The following table gives calculated values of density, volume per atom and formation energy for 11 crystals that contain molybdenum. The calculations were carried out in SIESTA at the vdW-DF-C09 level. The mean atomic mass listed for each crystal follows from its formula alone and does not come from the calculations.

```
crystal     structure  density (g/cm³)  mean atomic mass (u)  volume per atom (Å³)  formation energy (eV/atom)
ZrHfW2Mo2        Imm2            12.77                138.22                17.968                       -0.13
Nb3AlPtMo3       Pmm2            10.19                 98.58                16.068                       -0.23
MoTe2        P6_3/mmc             7.67                117.05                25.337                       -0.20
LiMo3Te6        P-3m1             7.45                106.04                23.627                       -0.13
HfCdMoO6         P312             7.09                 53.65                12.561                       -2.55
MoSe2        P6_3/mmc             6.97                 84.63                20.153                       -0.71
AlMoN2          P-3m1             6.78                 37.74                 9.238                       -1.12
MoSnSe4          P3m1             6.41                 88.42                22.912                       -0.31
W3MoO12          P4mm             6.26                 52.47                13.921                       -2.32
WMo3S8           Pmm2             5.81                 60.68                17.341                       -1.25
TiReMo2S8        Imm2             5.44                 56.87                17.352                       -1.18
```

Within the table, ZrHfW2Mo2 has the highest density, at 12.77 g/cm³, while TiReMo2S8 has the lowest, at 5.44 g/cm³. A general tendency emerges from the data, in that a higher mean atomic mass is usually found in crystals with a higher density. An exception to the trend appears when HfCdMoO6 is compared with MoSnSe4. The density of HfCdMoO6, 7.09 g/cm³, is higher than that of MoSnSe4, 6.41 g/cm³, and still its mean atomic mass is lower, 53.65 u against 88.42 u. The lower density of MoSnSe4 compared with HfCdMoO6 comes despite its heavier atoms. It follows from the volume per atom, which is 22.912 Å³ for MoSnSe4 and only 12.561 Å³ for HfCdMoO6, and since density is mass over volume per atom, this is the whole explanation. In the results for AlMoN2 and WMo3S8, the expected ordering is broken once more, as the mean atomic mass of AlMoN2, 37.74 u, is lower than the 60.68 u of WMo3S8, even though AlMoN2 has the higher density, with 6.78 g/cm³ compared with 5.81 g/cm³. That WMo3S8 is less dense than AlMoN2 even though its atoms are heavier is explained by the room they occupy, with a volume per atom of 17.341 Å³ against 9.238 Å³. Density being mean atomic mass divided by volume per atom, the larger volume outweighs the greater mass.